Table of maximum atomic spin moment and distance to the site's neighbours for oxygen-doped crystals

The table lists 9 oxygen-doped crystals. For each, it gives the maximum atomic spin moment and distance to the site's neighbours. The values were calculated with PBEsol in the unnamed plane-wave code.

```
crystal   crystal structure                            defect  max. spin moment of an atom (μB)  mean distance to neighbours (Å)
PH4F                 P6_3mc         O-doped, cell of 36 atoms                              0.10                             0.98
BN                        –  O-doped, sheet, cell of 32 atoms                              0.03                             1.49
BAs                       –  O-doped, sheet, cell of 32 atoms                              0.05                             1.57
CsAs4F13                I-4         O-doped, cell of 36 atoms                              0.15                             1.66
B3PC6N2                  P1         O-doped, cell of 48 atoms                              0.23                             1.74
Mn2Co2N                Cmmm         O-doped, cell of 25 atoms                              2.29                             1.95
In2FeS4              spinel         O-doped, cell of 28 atoms                              3.08                             1.99
Li2MnN2               P-3m1         O-doped, cell of 45 atoms                              2.43                             2.00
CaF2               fluorite         O-doped, cell of 48 atoms                              0.79                             2.37
```

O-doped CaF2 had the largest distance to the site's neighbours in the table, 2.37 Å. O-doped PH4F had the smallest, 0.98 Å. Maximum atomic spin moment and distance to the site's neighbours tended to rise together. A larger maximum atomic spin moment usually came with a larger distance to the site's neighbours. O-doped In2FeS4 went against this. Its maximum atomic spin moment was larger than that of O-doped CaF2 (3.08 μB against 0.79 μB). Yet its distance to the site's neighbours was smaller: 1.99 Å against 2.37 Å.